Substitution energy and change in volume per atom of point defects in crystals that contain tantalum

All 13 point defects in crystals that contain tantalum in the table were run with MACE-MPA-0 in MACE 0.3.16, and the columns give substitution energy and change in volume per atom.

\begin{tabular}{lrrrr}
\hline
crystal & crystal structure & defect & substitution energy (eV) & change in volume (\%) \\
\hline
Y3TaO7 & Cmcm & Hf-doped, cell of 44 atoms & 1.425 & -1.27 \\
TaAl3 & I4/mmm & W-doped, cell of 36 atoms & 0.602 & -0.74 \\
ScTaC2 & R-3m & N-doped, cell of 28 atoms & -1.888 & -0.71 \\
TaSiC2 & P6\_3mc & N-doped, cell of 32 atoms & -1.424 & -0.63 \\
TaC & rock salt & Mo-doped, cell of 32 atoms & 1.228 & -0.25 \\
TiTaAl12Mo2 & I4/mmm & Si-doped, cell of 32 atoms & 0.340 & -0.14 \\
TiTaSi2 & Immm & Nb-doped, cell of 32 atoms & 0.443 & 0.51 \\
TiTaNbSi6 & P2 & Ge-doped, cell of 36 atoms & 0.466 & 0.51 \\
Ta & bcc & Zr-doped, cell of 32 atoms & 0.535 & 0.62 \\
HfTa4NbC6 & P2/m & B-doped, cell of 24 atoms & -0.138 & 0.76 \\
Ta6SiGe & Pm-3 & As-doped, cell of 32 atoms & 0.539 & 0.98 \\
TaCr3CN3 & P3m1 & P-doped, cell of 32 atoms & -0.056 & 2.44 \\
LiTaO3 & R3c & S-doped, cell of 40 atoms & 4.833 & 3.59 \\
\hline
\end{tabular}

Of all entries, S-doped LiTaO3 shows the largest change in volume per atom, 3.59 %, and Hf-doped Y3TaO7 the smallest, -1.27 %. Change in volume per atom and substitution energy show no clear relation here. Each defect is neutral, and the energies assume atoms are exchanged with the pure elements.